# Calculated density and volume per atom for crystals of space group Cmmm

This entry records density and volume per atom of 9 crystals of space group Cmmm. The values were calculated with PBEsol+D4, using GPAW. The mean atomic mass came from the formula, not from the calculations.

| crystal | density (g/cm³) | mean atomic mass (u) | volume per atom (Å³) |
|---|---|---|---|
| TiSi | 4.54 | 38.0 | 13.90 |
| TiNb | 6.99 | 70.4 | 16.72 |
| Ge | 6.73 | 72.6 | 17.92 |
| CuPd | 10.78 | 85.0 | 13.09 |
| NbRu | 10.62 | 97.0 | 15.17 |
| TiW | 12.46 | 115.9 | 15.44 |
| NbW | 14.18 | 138.4 | 16.21 |
| WMo | 15.17 | 139.9 | 15.31 |
| TaW | 18.51 | 182.4 | 16.36 |

On the whole, a higher density went with a higher mean atomic mass in this table. Against this tendency, TiNb had a higher density than Ge (6.99 g/cm³ and 6.73 g/cm³) but a lower mean atomic mass (70.4 u and 72.6 u). Even though its atoms were heavier, Ge was less dense than TiNb. The reason was the larger volume per atom of Ge, 17.92 Å³ compared with 16.72 Å³, since density equals mean atomic mass over volume per atom. In density, the table spanned 4.54 g/cm³ (TiSi) to 18.51 g/cm³ (TaW).